Calculated formation energy and mean nearest-neighbour distance for crystals of the Cu3Au type

The values in this table are formation energy and mean nearest-neighbour distance for 8 crystals of the Cu3Au type, calculated in the unnamed code at the r2SCAN level.

\begin{tabular}{lrr}
\hline
crystal & formation energy (eV/atom) & mean nearest-neighbour distance (Å) \\
\hline
MnNi3 & -0.211 & 2.509 \\
PdRu3 & 0.254 & 2.692 \\
Ga3Rh & -0.136 & 2.749 \\
Zn3Al & 0.044 & 2.759 \\
Pd3Sn & -0.507 & 2.830 \\
CdPt3 & -0.238 & 2.831 \\
CeAl3 & -0.349 & 3.055 \\
Ca3Pb & -0.487 & 3.565 \\
\hline
\end{tabular}

The mean nearest-neighbour distance is largest for Ca3Pb, with 3.565 Å, and smallest for MnNi3, with 2.509 Å. The formation energy and the mean nearest-neighbour distance broadly run in opposite directions here. A higher formation energy usually means a smaller mean nearest-neighbour distance, though not in every case. Zn3Al and MnNi3 are a case where the trend breaks. Although Zn3Al has the higher formation energy, at 0.044 eV/atom versus -0.211 eV/atom, its mean nearest-neighbour distance is larger, at 2.759 Å versus 2.509 Å.